This exercise uses calculated data for 7 crystals of space group Cm. The table gives maximum atomic spin moment, density and volume per atom, obtained with vdW-DF-cx in SIESTA 5.4.2. The mean atomic masses require no calculation. They are taken from the formulas.

```
crystal,max. spin moment of an atom (μB),density (g/cm³),mean atomic mass (u),volume per atom (Å³)
VInAs2I2,0.9,5.553,94.90,28.38
VGaAs2I2,0.8,5.489,87.38,26.44
ScVAs2I2,1.8,4.894,83.26,28.25
VAlAs2I2,0.8,4.933,80.26,27.02
MnCdS2,4.4,4.136,57.87,23.23
Mn3InAuO8,2.8,6.907,46.51,11.18
Mn3AlAuO8,2.7,6.353,39.75,10.39
```

There is a general trend between the mean atomic mass and the volume per atom. It is not strict, but a higher mean atomic mass mostly means a larger volume per atom. VGaAs2I2 and ScVAs2I2 run against this tendency. Although VGaAs2I2 has the higher mean atomic mass (87.38 u, compared with 83.26 u for ScVAs2I2), its volume per atom of 26.44 Å³ is smaller than the 28.25 Å³ of ScVAs2I2.